**On the minimum direct gap and mean nearest-neighbour distance of crystals of space group R-3m that contain sulfur**

The minimum direct gap and mean nearest-neighbour distance of 16 crystals of space group R-3m that contain sulfur were calculated with r2SCAN by means of the unnamed code. The values are reported in the table below. Unlike the other quantities, the mean atomic mass follows from the formula and is not a calculated result.

```
crystal	mean atomic mass (u)	minimum direct gap (eV)	mean nearest-neighbour distance (Å)
MgS2	29.5	1.4	2.257
KSbS2	56.2	1.6	2.887
Pb2SeS	131.4	0.7	3.028
GaCuS2	49.3	1.6	2.206
NaBiS2	74.0	1.9	2.859
Mg2ZnCd4S7	56.3	1.1	2.648
MgZn3S4	43.6	1.0	2.542
SnPb6S7	113.3	0.5	2.970
KYS2	48.0	3.4	2.872
Pb4TeS3	131.6	0.8	3.030
Zr4HfS10	57.6	0.4	2.562
BaHgS2	100.5	3.3	2.524
RbLaS2	72.1	3.2	3.040
NaLuS2	65.5	3.7	2.739
Pb4SeS3	125.5	0.7	3.003
HfSn3S8	65.9	1.1	2.571
```

The largest mean nearest-neighbour distance in the table is found for RbLaS2 (3.040 Å), and the smallest mean nearest-neighbour distance for GaCuS2 (2.206 Å). A tendency is seen for the mean nearest-neighbour distance to increase with the mean atomic mass: crystals with a higher mean atomic mass mostly show a larger mean nearest-neighbour distance. Comparison of BaHgS2 with KSbS2 shows a departure from this pattern. The mean atomic mass of BaHgS2 is higher (100.5 u compared with 56.2 u), whereas its mean nearest-neighbour distance is smaller (2.524 Å compared with 2.887 Å). Another deviation is observed for Zr4HfS10 and KYS2. Of the two, the higher mean atomic mass belongs to Zr4HfS10, at 57.6 u against 48.0 u, whereas the mean nearest-neighbour distance of Zr4HfS10 is smaller, at 2.562 Å against 2.872 Å.